The table holds calculated mean nearest-neighbour distance, density of states near the Fermi level and work function for 9 films that contain barium. All runs used PBEsol in Quantum ESPRESSO 7.5.

```
crystal,crystal structure,film,mean nearest-neighbour distance (Å),DOS within 0.2 eV of the Fermi level (states/eV per atom),work function (eV)
BaCoNiAs2(100),I-4m2,4.0 Å,2.4197,0.79,4.33
BaMn2P2(101),–,"7 Å, P at the surface",2.4169,0.79,3.96
RbBa2Sn9(0001),–,"8 Å, Ba at the surface",3.1517,0.96,3.32
BaTl2(11-20),P6_3/mmc,5.2 Å,3.2071,1.22,3.31
BaPtSi(001),P2_13,6.6 Å,2.5602,0.46,3.19
Ba2Ca5(100),C2/m,19.7 Å,3.8269,1.49,2.64
Ba3NaN(11-20),P6_3/mmc,12.5 Å,2.9824,0.82,2.57
Ba2PdO3(001),Immm,19.8 Å,2.2448,0.14,2.29
Ba2RuO4(001),I4/mmm,13.3 Å,2.2077,0.59,2.01
```

Where the mean nearest-neighbour distance is larger, the density of states near the Fermi level is usually higher too. Compare BaPtSi(001) with BaMn2P2(101): BaPtSi(001) has the larger mean nearest-neighbour distance (2.5602 Å versus 2.4169 Å), but a density of states near the Fermi level (0.46 states/eV per atom) that is lower than that of BaMn2P2(101) (0.79 states/eV per atom). For mean nearest-neighbour distance, the range runs from 2.2077 Å for Ba2RuO4(001) up to 3.8269 Å for Ba2Ca5(100).